**Density and mean nearest-neighbour distance for a set of crystals of space group Cm**

Using LDA in SIESTA, we obtained the density and mean nearest-neighbour distance of 18 crystals of space group Cm. The table shows them. Unlike the other columns, the mean atomic mass needs no calculation. The formula gives it.

```
crystal        mean atomic mass (u)  density (g/cm³)  mean nearest-neighbour distance (Å)
Bi4Te5Se                     155.29            8.201                                2.955
Bi3Sb3Te6SeS2                126.73            7.175                                2.965
Pt2Se3S                      109.86            9.680                                2.447
Ge3SnTe4                     105.88            6.393                                2.868
InSbTeSe2                    104.42            6.521                                2.834
Nb2W2TeSe7                   102.82            8.179                                2.562
TaMoAs4                       96.10            9.371                                2.571
Hf2SeS3                       88.69            6.910                                2.527
Cs2Sn2Br3Cl3                  84.93            4.109                                2.972
TaWO3                         82.56           12.774                                2.036
TaW3S8                        82.41            8.090                                2.395
ReMoS4                        68.40            6.831                                2.374
WMo2S6                        63.12            6.219                                2.390
Ga2Cd3SnO8                    51.67            7.018                                2.022
In4B3P7                       50.61            4.605                                2.159
Zn2Al5Cu3                     45.63            5.409                                2.451
Ti2SeS3                       45.15            4.083                                2.415
Al2B4PN5                      16.52            2.381                                1.546
```

The mean nearest-neighbour distance ranges from 1.546 Å for Al2B4PN5 to 2.972 Å for Cs2Sn2Br3Cl3. Crystals with a higher mean atomic mass tend to have a larger mean nearest-neighbour distance. An exception is Pt2Se3S. Its mean atomic mass of 109.86 u is higher than the 84.93 u of Cs2Sn2Br3Cl3. Its mean nearest-neighbour distance of 2.447 Å is smaller than the 2.972 Å of Cs2Sn2Br3Cl3.